### Computed distance to the site's neighbours and change in volume per atom across point defects in crystals that contain tantalum

This table collects calculated distance to the site's neighbours and change in volume per atom for 13 point defects in crystals that contain tantalum, obtained with PET-MAD-S 1.6 in UPET.

| crystal | crystal structure | defect | mean distance to neighbours (Å) | change in volume (%) |
|---|---|---|---|---|
| Ta | bcc | 1.85% Hf | 2.926 | 0.33 |
| TaWMo2 | Cmm2 | 11.1% Ti | 2.780 | −0.27 |
| TaSi2 | P6_222 | 16.7% Hf | 2.720 | 2.00 |
| Ta2WMoP4 | Amm2 | Te-doped, cell of 24 atoms | 2.659 | 3.15 |
| TaNbP2 | Pmm2 | 25% S | 2.528 | −1.15 |
| TaB2 | P6/mmm | W-doped, cell of 24 atoms | 2.420 | −0.68 |
| Ta2AlMoN2 | P4mm | S-doped, cell of 24 atoms | 2.366 | 4.01 |
| HfTaNbC3 | I4mm | 6.67% B | 2.280 | 0.58 |
| ZrTaC2 | R-3m | Nb-doped, cell of 28 atoms | 2.271 | −0.03 |
| HfTaN2 | Amm2 | 16.7% Zr | 2.255 | 0.37 |
| Ta2NbC3 | P-3m1 | W-doped, cell of 24 atoms | 2.219 | −0.77 |
| TaNb2CN2 | P3m1 | W-doped, cell of 24 atoms | 2.180 | −0.64 |
| Ta2N | P-31m | 11.1% O | 2.179 | 0.27 |

The largest change in volume per atom in the table belongs to S-doped Ta2AlMoN2 (4.01 %), the smallest to TaNbP2 with 25% S (−1.15 %). The distance to the site's neighbours does not follow the change in volume per atom in any clear way here. A mean change in volume per atom of 2.30 % holds for the 3 crystals that contain molybdenum, and a mean of 0.03 % for all others.